**Results for crystals that contain gold: Young's modulus, density and Debye temperature**

For this sheet I ran PBEsol calculations in the unnamed plane-wave code on 7 crystals that contain gold. The table gives the resulting Young's modulus, density and Debye temperature.

```
crystal             Young's modulus (GPa)  density (g/cm³)  elastic Debye temperature (K)
ScAlAu (P6_3mc)                       144             8.30                         330.72
Cu2AuPd6Sn3 (Pmmm)                    135            11.74                         275.44
BaAl2AuGe (I4mm)                      102             7.02                         284.29
InCu2Au (P3m1)                         70            11.60                         197.08
Au2Pb (I4_1/amd)                       67            15.87                         149.71
InAu2Sn (P-6m2)                        62            11.81                         165.38
AuSi (NiAs type)                       60            10.60                         183.40
```

- I find the highest density for Au2Pb (15.87 g/cm³) and the lowest for BaAl2AuGe (7.02 g/cm³).
- Crystals with a higher density mostly have a lower Debye temperature.
- I note an exception in Cu2AuPd6Sn3 and AuSi: Cu2AuPd6Sn3 has the higher density (11.74 g/cm³, against 10.60 g/cm³ for AuSi), while its Debye temperature of 275.44 K is higher than the 183.40 K of AuSi.
- For Cu2AuPd6Sn3 the density is 11.74 g/cm³, for InAu2Sn it is 11.81 g/cm³, nearly the same value. The Debye temperature, in contrast, is 275.44 K for Cu2AuPd6Sn3 and 165.38 K for InAu2Sn.